Table of change in volume per atom, distance to the site's neighbours and substitution energy for fluorine-doped crystals

The change in volume per atom, distance to the site's neighbours and substitution energy of 13 fluorine-doped crystals were obtained from SevenNet-0 calculations run in SevenNet 0.13.0, and the results are tabulated here.

| crystal | crystal structure | defect | change in volume (%) | mean distance to neighbours (Å) | substitution energy (eV) |
|---|---|---|---|---|---|
| HfC | I4/mmm | F-doped, +1% biaxial strain in the (001) plane, cell of 32 atoms | 0.0 | 2.4452 | −2.78 |
| MgCu2O3 | Pmmn | F-doped, cell of 48 atoms | 0.3 | 2.1030 | −0.98 |
| K3Ta2NbO9 | P4/mmm | F-doped, cell of 60 atoms | 0.5 | 2.2219 | −0.80 |
| Ba2ZrTiO6 | Fm-3m | F-doped, cell of 40 atoms | 0.6 | 2.2087 | −0.64 |
| TiO2 | Pbcn | F-doped, cell of 24 atoms | 1.1 | 2.1271 | −0.32 |
| HfN | rock salt | F-doped, cell of 32 atoms | 1.3 | 2.4611 | 0.88 |
| SrRuTeO6 | P312 | F-doped, cell of 27 atoms | 1.4 | 2.2740 | −0.86 |
| HfO2 | Pca2_1 | F-doped, cell of 24 atoms | 1.6 | 2.2998 | 1.36 |
| Zn2GeSnO6 | R3 | F-doped, cell of 40 atoms | 1.8 | 2.2637 | −0.18 |
| Mg2ZnO3 | P-3m1 | F-doped, +3% biaxial strain in the (0001) plane, cell of 24 atoms | 2.1 | 2.2910 | 1.08 |
| GeO2 | P4_12_12 | F-doped, cell of 24 atoms | 2.8 | 1.9624 | 0.58 |
| Ag2PdP2O7 | C2/c | F-doped, cell of 24 atoms | 3.1 | 1.7914 | 0.44 |
| SiGeO4 | C222_1 | F-doped, cell of 24 atoms | 7.0 | 2.1005 | 0.93 |

Of the crystals in the table, F-doped HfO2 had the highest substitution energy, at 1.36 eV, and F-doped HfC the lowest, at −2.78 eV. The substitution energy tended to follow the change in volume per atom. Crystals whose change in volume per atom was larger generally showed a higher substitution energy. F-doped Ag2PdP2O7 and F-doped HfO2 went against this. With a change in volume per atom of 3.1 %, F-doped Ag2PdP2O7 exceeded F-doped HfO2, at 1.6 %, yet the substitution energy of F-doped Ag2PdP2O7 was 0.44 eV and thus lower than the 1.36 eV of F-doped HfO2. Another exception concerned F-doped Zn2GeSnO6 and F-doped HfN. Although F-doped Zn2GeSnO6 had the larger change in volume per atom, at 1.8 % against 1.3 %, its substitution energy was lower, at −0.18 eV against 0.88 eV for F-doped HfN.

The defects carried no charge. Their energies referred to exchange of atoms with the pure elements.